## Computed net spin moments per atom in crystals of space group C2/c

Here we consider 8 crystals of space group C2/c and report their net spin moments per atom, which were calculated at the r2SCAN level with VASP 6.6.1. Structural relaxation had been carried out beforehand with PBE+U, and these structures were used without change. The mean atomic mass is not a result of the calculations but follows directly from the chemical formula.

\begin{tabular}{lrr}
\hline
crystal & net moment per atom (μB) & mean atomic mass (u) \\
\hline
Li4Fe2O5 & 0.000 & 20 \\
NaCrGe2O6 & 0.300 & 32 \\
CdFeSi2O6 & 0.401 & 32 \\
K3MnGe2O7 & 0.308 & 33 \\
Zr2Ni3O8 & 0.308 & 37 \\
Mg2Ta2Cr2O9 & 0.533 & 44 \\
CsRb3Fe2O5 & 0.000 & 53 \\
TiCoBi2O6 & 0.000 & 62 \\
\hline
\end{tabular}

For these crystals, the net spin moment per atom and the mean atomic mass appear to vary independently of one another.